**Table of distance to the site's neighbours and change in volume per atom for point defects in crystals that contain zinc**

The table lists distance to the site's neighbours and change in volume per atom for 10 point defects in crystals that contain zinc. All values were calculated with LDA in SIESTA 5.4.2.

```
crystal    crystal structure                      defect  mean distance to neighbours (Å)  change in volume (%)
Zn4SeS3                   Pm                    8.33% Cl                            2.482                   2.1
ZnSnSb2                I-42d                      25% Al                            2.658                  −2.9
ZnS                   P6_3mc                      25% Sb                            2.774                   9.9
ZnCd2HgS4               P3m1                    6.25% As                            2.532                   0.5
Zn3TeSeS                P3m1   P-doped, cell of 24 atoms                            2.264                  −1.4
ZnTe             zinc blende  Zr-doped, cell of 32 atoms                            2.789                   2.1
MgZnO2                  P3m1                    16.7% Al                            1.871                   0.3
Zn3Cd2Te5              I-4m2                       20% I                            2.931                   5.7
ZnO                 wurtzite                     5.56% N                            1.915                   0.0
CdZnS2                  P3m1                     12.5% I                            2.936                   6.8
```

The largest distance to the site's neighbours in the table is that of CdZnS2 with 12.5% I, 2.936 Å. The smallest is that of MgZnO2 with 16.7% Al, 1.871 Å. Crystals with a larger distance to the site's neighbours mostly have a larger change in volume per atom as well. The tendency does not hold for every pair. For ZnSnSb2 with 25% Al, the distance to the site's neighbours is larger than for MgZnO2 with 16.7% Al (2.658 Å and 1.871 Å), but the change in volume per atom is smaller (−2.9 % and 0.3 %). For ZnS with 25% Sb the distance to the site's neighbours is 2.774 Å, and for Zr-doped ZnTe it is 2.789 Å. These are close. The change in volume per atom is 9.9 % and 2.1 %, which is a clear difference. Of the crystals in the table, 3 contain cadmium. Their mean distance to the site's neighbours is 2.800 Å. For the rest the mean is 2.393 Å.